**Results for crystals of four elements: band gap and effective electron mass**

This page collects calculated band gap and effective electron mass for 9 crystals of four elements. The calculations used PBEsol as implemented in VASP 6.6.1.

```
crystal               band gap (eV)  electron mass (mₑ)
Cs2SnBr3Cl3 (R-3m)             1.70                0.42
SrPbSb4O12 (P-31m)             2.39                0.39
RbKAl2Br8 (Cmmm)               2.22                0.33
ZrSn2Pb3O9 (Cmmm)              2.57                0.31
Y2ScAl2N5 (R3m)                2.16                0.30
Ag2SnBr4Cl2 (I4/mmm)           0.89                0.26
Mg4PNCl2 (I-4m2)               1.56                0.23
Na4Sb4Se7S (R3m)               0.62                0.17
MgZn2Cd2Te5 (Imm2)             1.06                0.09
```

At the two ends of the effective electron mass range are Cs2SnBr3Cl3, with 0.42 mₑ, and MgZn2Cd2Te5, with 0.09 mₑ. There is a general tendency for the effective electron mass to be larger in crystals where the band gap is larger. The tendency does not hold for ZrSn2Pb3O9 and Cs2SnBr3Cl3. With a band gap of 2.57 eV against 1.70 eV, ZrSn2Pb3O9 still has an effective electron mass of 0.31 mₑ, which is smaller than the 0.42 mₑ of Cs2SnBr3Cl3. Averaged over the 3 crystals that contain bromine, the effective electron mass is 0.34 mₑ. For the rest it is 0.25 mₑ.